Crystals that contain copper: longitudinal speed of sound, mean nearest-neighbour distance, Debye temperature and density

Listed here are 9 crystals that contain copper with their longitudinal speed of sound, mean nearest-neighbour distance, Debye temperature and density, as calculated with EAM in LAMMPS.

| crystal | structure | longitudinal speed of sound (km/s) | mean nearest-neighbour distance (Å) | elastic Debye temperature (K) | density (g/cm³) |
|---|---|---|---|---|---|
| CoCuAg2 | P2/m | 4.473 | 2.73 | 289.29 | 9.6 |
| CoCu2Ag | C2/m | 4.243 | 2.59 | 255.26 | 9.2 |
| Ti4CoNiCu2 | P2_1/m | 5.118 | 2.58 | 329.23 | 6.2 |
| Cu3Pt | Cu3Au type | 4.135 | 2.56 | 287.25 | 13.6 |
| AlNiCu3 | R3m | 4.123 | 2.55 | 287.22 | 7.3 |
| Fe2CoCu | P2/m | 4.756 | 2.53 | 316.52 | 8.4 |
| CoNiCu2 | Imm2 | 4.957 | 2.51 | 393.91 | 8.8 |
| FeNi2Cu | R3m | 5.106 | 2.50 | 390.79 | 8.7 |
| Co3Ni2Cu3 | P2/m | 5.313 | 2.50 | 412.97 | 8.9 |

The longitudinal speed of sound ranges from 4.123 km/s for AlNiCu3 to 5.313 km/s for Co3Ni2Cu3. A higher longitudinal speed of sound mostly goes with a higher Debye temperature in this table. Compare Ti4CoNiCu2 and CoNiCu2. Although the longitudinal speed of sound of Ti4CoNiCu2 (5.118 km/s) is higher than that of CoNiCu2 (4.957 km/s), the Debye temperature of Ti4CoNiCu2 (329.23 K) is lower than that of CoNiCu2 (393.91 K).